# Point defects in crystals that contain sulfur: maximum atomic spin moment and maximum gap near the Fermi level

The table lists the maximum atomic spin moment and maximum gap near the Fermi level of 6 point defects in crystals that contain sulfur. All values were calculated with PBE0 in VASP. All structures had been relaxed with PBE before these calculations.

| crystal | crystal structure | defect | max. spin moment of an atom (μB) | max. gap near the Fermi level (eV) |
|---|---|---|---|---|
| MnZnS2 | Cm | Mg-doped, cell of 32 atoms | 4.40 | 3.8 |
| KFeS2 | C2/c | Se-doped, cell of 32 atoms | 3.54 | 3.3 |
| KYS2 | R-3m | 12.5% As | 0.34 | 1.9 |
| NbTl3Se2S2 | Fmm2 | S-on-Tl antisite (6-fold site), cell of 32 atoms | 0.28 | 1.9 |
| KLuS2 | R-3m | 14.3% Sr | 0.06 | 2.8 |
| ZrSn3S8 | R-3m | Cl-doped, cell of 48 atoms | 0.05 | 1.3 |

- Crystals with a larger maximum gap near the Fermi level tend to have a larger maximum atomic spin moment as well.
- Compare KLuS2 with 14.3% Sr and KYS2 with 12.5% As. The maximum gap near the Fermi level is 2.8 eV for KLuS2 with 14.3% Sr and 1.9 eV for KYS2 with 12.5% As, so KLuS2 with 14.3% Sr has the larger maximum gap near the Fermi level. Still, its maximum atomic spin moment of 0.06 μB is smaller than the 0.34 μB of KYS2 with 12.5% As.
- By maximum gap near the Fermi level, Mg-doped MnZnS2 comes out on top with 3.8 eV and Cl-doped ZrSn3S8 at the bottom with 1.3 eV.